### Computed formation energy, volume per atom and density for crystals of space group Cmcm that contain antimony

We calculate formation energy, volume per atom and density for 6 crystals of space group Cmcm that contain antimony with PET-MAD-S 1.6, running UPET, and list the results below. Unlike the other columns, the mean atomic mass is read off the formula rather than computed.

| crystal | mean atomic mass (u) | formation energy (eV/atom) | volume per atom (Å³) | density (g/cm³) |
|---|---|---|---|---|
| Na2AgSb | 69 | -0.45 | 26.141 | 4.4 |
| InSb | 118 | -0.05 | 28.519 | 6.9 |
| Au2PbSb2 | 169 | 0.20 | 30.638 | 9.2 |
| K4SbP2 | 49 | -0.50 | 32.991 | 2.4 |
| K2AuSb | 99 | -0.63 | 34.034 | 4.8 |
| K4Sb3 | 75 | -0.58 | 40.035 | 3.1 |

The table shows the volume per atom mostly running against the formation energy: higher formation energy, smaller volume per atom. Not every pair follows the pattern. For Au2PbSb2 and Na2AgSb, the formation energies are 0.20 eV/atom and -0.45 eV/atom, so Au2PbSb2 has the higher formation energy, yet the volumes per atom are 30.638 Å³ and 26.141 Å³, and the volume per atom of Au2PbSb2 is the larger one. Averaged over the 3 crystals that contain potassium, the formation energy is -0.57 eV/atom, against -0.10 eV/atom for the rest.